The density and volume per atom of crystals that contain tin

Using SevenNet 0.13.0 with SevenNet-l3i5, the density and volume per atom were calculated for 13 crystals that contain tin, and the results are gathered in the table. Note on the columns: the mean atomic mass is derived from the formula, not from the calculations.

| crystal | structure | density (g/cm³) | mean atomic mass (u) | volume per atom (Å³) |
|---|---|---|---|---|
| SnBrCl | P4/nmm | 4.25 | 78.02 | 30.5 |
| CoCu2Ag3Sn6 | P-3m1 | 8.01 | 101.82 | 21.1 |
| BaAl2SnO6 | I-42m | 5.98 | 40.60 | 11.3 |
| GeSn2C | Cm | 6.04 | 80.52 | 22.1 |
| Hf3SnO8 | Amm2 | 9.40 | 65.18 | 11.5 |
| Ge7Sn | P3m1 | 5.18 | 78.39 | 25.1 |
| Si3Sn | P2/m | 3.55 | 50.74 | 23.7 |
| KLiSn4Cl10 | I422 | 3.22 | 54.71 | 28.2 |
| ZnCuAgSnS4 | I-4 | 4.57 | 60.47 | 22.0 |
| SnO2 | I4_1/amd | 5.87 | 50.24 | 14.2 |
| Zn2Sn2C3 | R3m | 6.57 | 57.74 | 14.6 |
| WSnO5 | Cm | 6.79 | 54.65 | 13.4 |
| SnO2 | Pbcn | 6.74 | 50.24 | 12.4 |

The volume per atom and the density tend to run counter to each other, with a larger volume per atom generally accompanied by a lower density. Still, there are departures from the trend, such as CoCu2Ag3Sn6 and BaAl2SnO6. Here CoCu2Ag3Sn6 has the larger volume per atom, at 21.1 Å³ against 11.3 Å³, while its density is higher, at 8.01 g/cm³ against 5.98 g/cm³. A mean atomic mass of 101.82 u for CoCu2Ag3Sn6, against 40.60 u for BaAl2SnO6, is why CoCu2Ag3Sn6 ends up denser even though its atoms take up more room. Density is mean atomic mass divided by volume per atom, and here the mass difference outweighs the volume difference. At one end of the range sits SnBrCl, with a volume per atom of 30.5 Å³. At the other end is BaAl2SnO6, with 11.3 Å³. With a volume per atom of 11.3 Å³ for BaAl2SnO6 and 11.5 Å³ for Hf3SnO8, the two are almost alike in this respect, but their density is quite different: 5.98 g/cm³ against 9.40 g/cm³. Of the crystals in the table, 5 contain oxygen. Their mean volume per atom is 12.6 Å³, against 23.4 Å³ for the others.

It is worth keeping in mind that such calculations say nothing about whether every one of these crystals can be made. Some are known only on paper.